### Band gap, ionisation energy, surface energy and electron affinity of films with (010) faces

11 films with (010) faces were calculated with PBEsol in VASP. The table gives their band gap, ionisation energy, surface energy and electron affinity.

```
crystal          crystal structure    film  band gap (eV)  ionisation energy (eV)  surface energy (J/m²)  electron affinity (eV)
NaSc2AgO4(010)                C2/m   6.4 Å            2.7                    4.79                   1.20                    2.04
HfTiO4(010)               P2_12_12  10.1 Å            2.9                    6.79                   1.29                    3.93
ZrHfO4(010)                 P2_1/m   6.9 Å            4.3                    6.87                   1.39                    2.58
GaIn2BiSb2(010)               Imm2   9.2 Å            0.2                    4.30                   0.44                    4.05
Li2TaNbO6(010)                Amm2  13.1 Å            3.4                    7.71                   0.19                    4.33
Al2GaSb3(010)                 Imm2  19.6 Å            0.6                    4.71                   0.66                    4.13
Ga3AsP2(010)                    Cm  11.7 Å            0.9                    5.15                   0.77                    4.21
SrCa4O5(010)                  C2/m   3.4 Å            2.3                    3.68                   1.16                    1.37
Li2MnO2F(010)                   Cc  13.1 Å            0.3                    4.03                   1.19                    3.76
CaAl2O4(010)                P2_1/m   9.4 Å            4.1                    5.47                   1.04                    1.40
Bi2O3(010)                  P2_1/c   8.1 Å            2.4                    5.10                   0.34                    2.68
```

The ionisation energy ranges from 3.68 eV for SrCa4O5(010) to 7.71 eV for Li2TaNbO6(010). A larger band gap tends to go with a higher ionisation energy in this set. The trend breaks for NaSc2AgO4(010) and Ga3AsP2(010). Although the band gap of NaSc2AgO4(010) is larger, at 2.7 eV against 0.9 eV, its ionisation energy of 4.79 eV is lower than the 5.15 eV of Ga3AsP2(010). The same holds for SrCa4O5(010) and GaIn2BiSb2(010). With 2.3 eV, SrCa4O5(010) has a larger band gap than GaIn2BiSb2(010) at 0.2 eV, but its ionisation energy of 3.68 eV is lower than the value of 4.30 eV found for GaIn2BiSb2(010).